Table of point defects in crystals that contain oxygen with distance to the site's neighbours, substitution energy and maximum gap near the Fermi level

The following table holds distance to the site's neighbours, substitution energy and maximum gap near the Fermi level of 10 point defects in crystals that contain oxygen, as computed with LDA in SIESTA.

<table>
<tr><th>crystal</th><th>crystal structure</th><th>defect</th><th>mean distance to neighbours (Å)</th><th>substitution energy (eV)</th><th>max. gap near the Fermi level (eV)</th></tr>
<tr><td>SnO2</td><td>Cmmm</td><td>Bi-doped, +1% biaxial strain in the (110) plane, cell of 24 atoms</td><td>2.19</td><td>2.73</td><td>0.625</td></tr>
<tr><td>GeSn3O8</td><td>Immm</td><td>Ga-doped, cell of 24 atoms</td><td>2.00</td><td>1.17</td><td>0.862</td></tr>
<tr><td>TiSnO4</td><td>Cmmm</td><td>V-doped, cell of 24 atoms</td><td>1.93</td><td>2.54</td><td>1.183</td></tr>
<tr><td>Ba2AlSbO6</td><td>Fm-3m</td><td>Cd-doped, cell of 40 atoms</td><td>2.11</td><td>7.04</td><td>1.345</td></tr>
<tr><td>HfSnO4</td><td>Pmn2_1</td><td>Pb-doped, cell of 24 atoms</td><td>2.16</td><td>2.72</td><td>1.435</td></tr>
<tr><td>MgWO4</td><td>P2/c</td><td>Se-doped, cell of 24 atoms</td><td>2.30</td><td>5.99</td><td>1.805</td></tr>
<tr><td>Mg4GeSnO8</td><td>P3m1</td><td>Zn-doped, cell of 28 atoms</td><td>2.19</td><td>3.03</td><td>2.291</td></tr>
<tr><td>Bi2BrClO2</td><td>P4mm</td><td>Hf-doped, cell of 24 atoms</td><td>2.07</td><td>−3.61</td><td>2.447</td></tr>
<tr><td>MgO2</td><td>Pa-3</td><td>Pb-doped, cell of 48 atoms</td><td>2.42</td><td>5.21</td><td>2.456</td></tr>
<tr><td>Sr2HfSnO6</td><td>I4/m</td><td>Al-doped, cell of 40 atoms</td><td>1.93</td><td>−1.85</td><td>4.200</td></tr>
</table>

Among these crystals, 3 contain magnesium. Their distance to the site's neighbours averages 2.30 Å, while the rest average 2.06 Å. We see a general tendency for a higher substitution energy to go with a larger distance to the site's neighbours.

Not every pair follows the pattern. For V-doped TiSnO4 and Hf-doped Bi2BrClO2, the substitution energies are 2.54 eV and −3.61 eV, so V-doped TiSnO4 has the higher substitution energy, yet the distances to the site's neighbours are 1.93 Å and 2.07 Å, and the distance to the site's neighbours of V-doped TiSnO4 is the smaller one. Likewise, the comparison of Cd-doped Ba2AlSbO6 with Bi-doped SnO2 runs against the tendency. Cd-doped Ba2AlSbO6 has the higher substitution energy, 7.04 eV compared with 2.73 eV, but its distance to the site's neighbours of 2.11 Å is smaller than the 2.19 Å we compute for Bi-doped SnO2.

All defects here are neutral. Their energies assume that atoms are exchanged with the pure elements.